Crystals of four elements: band gaps

Below are the band gaps of 18 crystals of four elements. They were calculated, not measured. The method was HSE06@PBE, and the program was GPAW. Structures were not relaxed in this step. They had been relaxed beforehand with PBEsol. Unlike the other columns, the mean atomic mass is fixed by the formula.

| crystal | structure | mean atomic mass (u) | band gap (eV) |
|---|---|---|---|
| NaAgB2Se4 | I422 | 59 | 1.58 |
| MgZnCd4Te6 | Cm | 109 | 1.79 |
| Rb2AgSbCl6 | Fm-3m | 61 | 2.14 |
| LaAl2Ga5O12 | R3 | 37 | 4.31 |
| In2Sb2Te3S3 | Cm | 95 | 0.91 |
| AlGa6SbAs6 | Cm | 73 | 1.00 |
| Zn2Sn2AsP3 | C2 | 67 | 1.38 |
| SiGe2SnO8 | C2/m | 35 | 3.72 |
| Al2In2SeS3 | Pm | 57 | 2.10 |
| Cs2ZnS2O6 | R-3m | 45 | 5.48 |
| Be3CdSe3S | R3m | 51 | 3.46 |
| CsLiTa2O6 | P4/mmm | 60 | 3.71 |
| CsRbTeSe4 | Cm | 95 | 1.50 |
| SrLi2SiO4 | P3_121 | 24 | 6.48 |
| AlIn3Hg2Se8 | C2 | 100 | 1.53 |
| Mg2GeS2O2 | Cm | 31 | 2.16 |
| BaZrAl2O6 | P2_1/m | 38 | 4.07 |
| Cs2SnBr5Cl | I4mm | 91 | 2.45 |

The largest band gap in the table belongs to SrLi2SiO4, with 6.48 eV. The smallest belongs to In2Sb2Te3S3, with 0.91 eV. Crystals with a larger band gap mostly have a lower mean atomic mass. Compare MgZnCd4Te6 with AlGa6SbAs6. MgZnCd4Te6 has the larger band gap of the two, 1.79 eV against 1.00 eV. Its mean atomic mass is still higher, 109 u against 73 u. This pair is an exception. Split the table into the 7 crystals that contain oxygen and the others. The mean band gap is 4.28 eV in the first group. It is 1.80 eV in the second.